# Calculated maximum gap near the Fermi level, substitution energy and change in volume per atom of aluminium-doped crystals that contain sulfur

Listed here are 7 aluminium-doped crystals that contain sulfur together with their maximum gap near the Fermi level, substitution energy and change in volume per atom, which were computed with r2SCAN using the unnamed plane-wave code.

```json
[
  {"crystal": "ZnCdSeS", "crystal structure": "R3m", "defect": "Al-doped, cell of 32 atoms", "max. gap near the Fermi level (eV)": 0.921, "substitution energy (eV)": 0.638, "change in volume (%)": 1.50},
  {"crystal": "In5AgSe4S4", "crystal structure": "P-42m", "defect": "Al-doped, cell of 28 atoms", "max. gap near the Fermi level (eV)": 0.663, "substitution energy (eV)": -0.927, "change in volume (%)": -1.72},
  {"crystal": "InCd2AgS4", "crystal structure": "I-42m", "defect": "Al-doped, cell of 40 atoms", "max. gap near the Fermi level (eV)": 1.238, "substitution energy (eV)": -1.317, "change in volume (%)": -1.46},
  {"crystal": "Rb4Ni3Pd3S8", "crystal structure": "C2", "defect": "Al-doped, cell of 36 atoms", "max. gap near the Fermi level (eV)": 0.812, "substitution energy (eV)": -0.273, "change in volume (%)": 1.17},
  {"crystal": "CuIrGeS4", "crystal structure": "Imma", "defect": "Al-doped, cell of 28 atoms", "max. gap near the Fermi level (eV)": 0.803, "substitution energy (eV)": -1.605, "change in volume (%)": -0.13},
  {"crystal": "Pb2SeS", "crystal structure": "P4/mmm", "defect": "Al-doped, cell of 32 atoms", "max. gap near the Fermi level (eV)": 0.657, "substitution energy (eV)": 0.444, "change in volume (%)": 0.22},
  {"crystal": "Zn3Hg3Te2Se3S", "crystal structure": "P31m", "defect": "Al-doped, cell of 36 atoms", "max. gap near the Fermi level (eV)": 0.342, "substitution energy (eV)": 0.475, "change in volume (%)": 1.28}
]
```

In general, a larger change in volume per atom goes along with a higher substitution energy in this set. Al-doped CuIrGeS4 and Al-doped In5AgSe4S4 go against this: Al-doped CuIrGeS4 has the larger change in volume per atom of the two (-0.13 % against -1.72 %), yet its substitution energy is lower (-1.605 eV against -0.927 eV). The change in volume per atom is largest for Al-doped ZnCdSeS, at 1.50 %, and smallest for Al-doped In5AgSe4S4, at -1.72 %. Each defect is taken as neutral, and its energy is referred to the pure elements as the source and sink of atoms.